Here, 16 films with (11-20) faces are listed with their ionisation energy, band gap and electron affinity. Each value was computed with HSEsol in VASP. The atomic positions and cells were relaxed with PBEsol beforehand.

```json
[
  {"crystal": "Ba2SO(11-20)", "crystal structure": "R-3m", "film": "4.1 Å", "ionisation energy (eV)": 4.478, "band gap (eV)": 3.1, "electron affinity (eV)": 1.3},
  {"crystal": "Si5Sn(11-20)", "crystal structure": "P3m1", "film": "4.0 Å, H-capped", "ionisation energy (eV)": 5.541, "band gap (eV)": 2.7, "electron affinity (eV)": 2.8},
  {"crystal": "YCuSO(11-20)", "crystal structure": "R3m", "film": "11.4 Å", "ionisation energy (eV)": 4.729, "band gap (eV)": 2.6, "electron affinity (eV)": 2.1},
  {"crystal": "Cd2HgTe2Se(11-20)", "crystal structure": "P3m1", "film": "4.5 Å", "ionisation energy (eV)": 5.855, "band gap (eV)": 2.4, "electron affinity (eV)": 3.4},
  {"crystal": "Al2SbP(11-20)", "crystal structure": "P3m1", "film": "4.1 Å", "ionisation energy (eV)": 5.991, "band gap (eV)": 2.3, "electron affinity (eV)": 3.6},
  {"crystal": "GaInBP3(11-20)", "crystal structure": "P3m1", "film": "3.7 Å", "ionisation energy (eV)": 5.952, "band gap (eV)": 2.3, "electron affinity (eV)": 3.6},
  {"crystal": "Hg2SeS(11-20)", "crystal structure": "P3m1", "film": "4.3 Å", "ionisation energy (eV)": 6.122, "band gap (eV)": 2.3, "electron affinity (eV)": 3.8},
  {"crystal": "Cd3TeSe2(11-20)", "crystal structure": "P3m1", "film": "6.6 Å", "ionisation energy (eV)": 6.074, "band gap (eV)": 2.3, "electron affinity (eV)": 3.8},
  {"crystal": "CdO(11-20)", "crystal structure": "wurtzite", "film": "5.4 Å", "ionisation energy (eV)": 6.738, "band gap (eV)": 2.1, "electron affinity (eV)": 4.7},
  {"crystal": "Si3Sn(11-20)", "crystal structure": "R3m", "film": "6.1 Å, H-capped", "ionisation energy (eV)": 5.245, "band gap (eV)": 2.0, "electron affinity (eV)": 3.2},
  {"crystal": "CdHgTeSe(11-20)", "crystal structure": "P3m1", "film": "8.9 Å", "ionisation energy (eV)": 6.006, "band gap (eV)": 1.7, "electron affinity (eV)": 4.3},
  {"crystal": "BaAgBi(11-20)", "crystal structure": "P6_3/mmc", "film": "4.9 Å", "ionisation energy (eV)": 3.957, "band gap (eV)": 1.3, "electron affinity (eV)": 2.7},
  {"crystal": "SnPbSe2(11-20)", "crystal structure": "R-3m", "film": "8.5 Å", "ionisation energy (eV)": 4.912, "band gap (eV)": 1.2, "electron affinity (eV)": 3.7},
  {"crystal": "GeTe(11-20)", "crystal structure": "R3m", "film": "16.6 Å", "ionisation energy (eV)": 4.950, "band gap (eV)": 0.9, "electron affinity (eV)": 4.0},
  {"crystal": "VInC2(11-20)", "crystal structure": "R3m", "film": "6.8 Å", "ionisation energy (eV)": 4.429, "band gap (eV)": 0.9, "electron affinity (eV)": 3.5},
  {"crystal": "AlGaInAs3(11-20)", "crystal structure": "P3m1", "film": "6.2 Å", "ionisation energy (eV)": 5.566, "band gap (eV)": 0.9, "electron affinity (eV)": 4.7}
]
```

The ionisation energy and the electron affinity seem to rise together. There may be exceptions to this. The trend does not hold for Al2SbP(11-20) and GeTe(11-20). Al2SbP(11-20) has an ionisation energy of 5.991 eV, while GeTe(11-20) has 4.950 eV. However, Al2SbP(11-20) has an electron affinity of 3.6 eV, which is smaller than the 4.0 eV of GeTe(11-20).